**Results for effective electron mass and band gap of crystals of space group Pc**

This table contains 11 crystals of space group Pc. Their effective electron mass and band gap were computed in VASP 6.6.1 with PBE. The mean atomic mass is included for reference and follows from the formula rather than from the calculations.

\begin{tabular}{lrrr}
\hline
crystal & mean atomic mass (u) & electron mass (mₑ) & band gap (eV) \\
\hline
ScAlGa2As4 & 63.88 & 0.068 & 0.689 \\
Ga3InN4 & 47.50 & 0.107 & 0.948 \\
Al2CuAgSe4 & 67.66 & 0.115 & 0.835 \\
Mg2GeSnN4 & 37.00 & 0.194 & 1.698 \\
HfZn2SnN4 & 60.50 & 0.207 & 1.204 \\
HfCd2SiN4 & 60.93 & 0.368 & 1.357 \\
Na2ZnSiO4 & 25.43 & 0.421 & 3.172 \\
NaLiAl2O4 & 18.49 & 0.445 & 4.067 \\
WSnO5 & 54.65 & 0.521 & 0.770 \\
ZrSnO4 & 45.66 & 0.533 & 2.817 \\
Sc3InO6 & 34.57 & 0.576 & 3.609 \\
\hline
\end{tabular}

The band gap ranges from 0.689 eV for ScAlGa2As4 to 4.067 eV for NaLiAl2O4. Where the mean atomic mass is higher, the band gap is mostly smaller. An exception is found in HfCd2SiN4 and Ga3InN4: the mean atomic mass of HfCd2SiN4 is higher (60.93 u against 47.50 u), yet its band gap is larger (1.357 eV against 0.948 eV). For the 5 entries that contain oxygen, the mean band gap comes to 2.887 eV. The other entries give a mean of 1.122 eV.

Some of these crystals exist only on paper, and calculations of this kind do not show whether all of them can be made.